Crystals that contain lead, with band gap and net spin moment per atom

Calculated band gap and net spin moment per atom are tabulated for 7 crystals that contain lead. Calculations were done with r2SCAN in GPAW 26.7.0. No calculation was needed for the mean atomic mass, which follows directly from the formula.

```
crystal	structure	mean atomic mass (u)	band gap (eV)	net moment per atom (μB)
Mn2Co4PbSb	P4/mmm	84.32	0.00	1.385
FeSnPb	Ima2	127.25	0.00	0.899
FeGePb	Ima2	111.89	0.00	0.857
TiFePbBiO6	Imm2	61.59	1.52	0.500
LaTiFePbO6	F-43m	54.58	0.99	0.500
TaFePb2O6	Pmm2	74.72	0.18	0.500
MnPbSbF	P4/nmm	100.72	0.22	0.000
```

Where the mean atomic mass is higher, the band gap is usually smaller. Against this trend, the band gap of TiFePbBiO6 (1.52 eV) is larger than that of LaTiFePbO6 (0.99 eV), even though the mean atomic mass of TiFePbBiO6 (61.59 u) is higher than that of LaTiFePbO6 (54.58 u).